The table below lists the formation energy and elastic constant C44 of 11 crystals of space group P-3m1, as calculated with MACE-MPA-0 in MACE.

```json
[
  {"crystal": "Pt2Ru3", "formation energy (eV/atom)": 0.65, "C44 (GPa)": 8},
  {"crystal": "CuAu3Sn4", "formation energy (eV/atom)": -0.15, "C44 (GPa)": 20},
  {"crystal": "LaSi2Ge2", "formation energy (eV/atom)": -0.23, "C44 (GPa)": 41},
  {"crystal": "WMo2N3", "formation energy (eV/atom)": -0.34, "C44 (GPa)": 204},
  {"crystal": "VCuS2", "formation energy (eV/atom)": -0.55, "C44 (GPa)": 23},
  {"crystal": "Cd3Se2S", "formation energy (eV/atom)": -0.49, "C44 (GPa)": 29},
  {"crystal": "NbCrMo2N4", "formation energy (eV/atom)": -0.56, "C44 (GPa)": 152},
  {"crystal": "Rb4AuRhC4", "formation energy (eV/atom)": 0.01, "C44 (GPa)": 5},
  {"crystal": "HfTi2C3", "formation energy (eV/atom)": -0.88, "C44 (GPa)": 205},
  {"crystal": "Al2GaInO6", "formation energy (eV/atom)": -2.47, "C44 (GPa)": 119},
  {"crystal": "TiAl3Pt2", "formation energy (eV/atom)": -0.58, "C44 (GPa)": 47}
]
```

At one end of the range lies Pt2Ru3, whose formation energy of 0.65 eV/atom is the highest in the table. At the other end lies Al2GaInO6, with -2.47 eV/atom. If the crystals are compared pairwise, the one with the higher formation energy mostly has the lower elastic constant C44. Exceptions do occur. For WMo2N3, a formation energy of -0.34 eV/atom is found together with an elastic constant C44 of 204 GPa, and for TiAl3Pt2, a formation energy of -0.58 eV/atom together with an elastic constant C44 of 47 GPa. Thus WMo2N3 has the higher formation energy, but its elastic constant C44 is higher. The same is observed for LaSi2Ge2 relative to VCuS2: with -0.23 eV/atom against -0.55 eV/atom, the formation energy of LaSi2Ge2 is higher, and yet its elastic constant C44 is higher, at 41 GPa compared with 23 GPa. With formation energy values of -0.55 eV/atom and -0.56 eV/atom, VCuS2 and NbCrMo2N4 are nearly matched, but the elastic constant C44 of VCuS2 (23 GPa) differs clearly from that of NbCrMo2N4 (152 GPa).